**Crystals that contain hafnium: densities of states near the Fermi level**

The table lists the densities of states near the Fermi level of 7 crystals that contain hafnium, calculated with LDA in GPAW with local orbitals. The crystal structures were relaxed beforehand with rev-vdW-DF2. The mean atomic mass is not calculated but follows from the formula.

```
crystal            mean atomic mass (u)  DOS within 0.2 eV of the Fermi level (states/eV per atom)
HfVSe2S2 (P3m1)                   75.25                                                      0.371
HfVTe2S2 (P2/m)                   91.46                                                      0.662
HfTaSe2S2 (P-6m2)                 96.92                                                      0.551
HfTeS (P3m1)                     112.72                                                      0.266
HfMoTe4 (P-6m2)                  130.81                                                      0.301
HfReTe4 (P3m1)                   145.85                                                      0.674
HfPtTe4 (P2/m)                   147.33                                                      0.395
```

Of these crystals, HfReTe4 has the highest density of states near the Fermi level, at 0.674 states/eV per atom, and HfTeS the lowest density of states near the Fermi level, at 0.266 states/eV per atom. The density of states near the Fermi level and the mean atomic mass show no clear relation in this table.